Crystals of space group I-4m2 compared by minimum optical phonon frequency, Fermi velocity and mean nearest-neighbour distance

The table collects PBEsol results from the unnamed code for the minimum optical phonon frequency, Fermi velocity and mean nearest-neighbour distance of 8 crystals of space group I-4m2.

| crystal | min. optical phonon at Γ (cm⁻¹) | mean Fermi velocity (×10⁵ m/s) | mean nearest-neighbour distance (Å) |
|---|---|---|---|
| NbAl2Ni | 131 | 2.88 | 2.668 |
| TiCuAgRu | 140 | 3.02 | 2.548 |
| TaAlAgRu | 102 | 3.23 | 2.687 |
| CoNiCuMo | 186 | 2.86 | 2.505 |
| InGe | 23 | 10.34 | 2.819 |
| TiNbAl2 | 179 | 3.28 | 2.723 |
| AlCuAg2 | 106 | 10.04 | 2.705 |
| ZnGaCuIr | 91 | 7.23 | 2.633 |

With 2.819 Å, InGe tops the table in mean nearest-neighbour distance, and CoNiCuMo comes last with 2.505 Å. A higher Fermi velocity largely goes together with a larger mean nearest-neighbour distance, though not for every pair of crystals. Compared with TaAlAgRu, ZnGaCuIr has a higher Fermi velocity (7.23 ×10⁵ m/s against 3.23 ×10⁵ m/s) but a smaller mean nearest-neighbour distance (2.633 Å against 2.687 Å), contrary to the trend.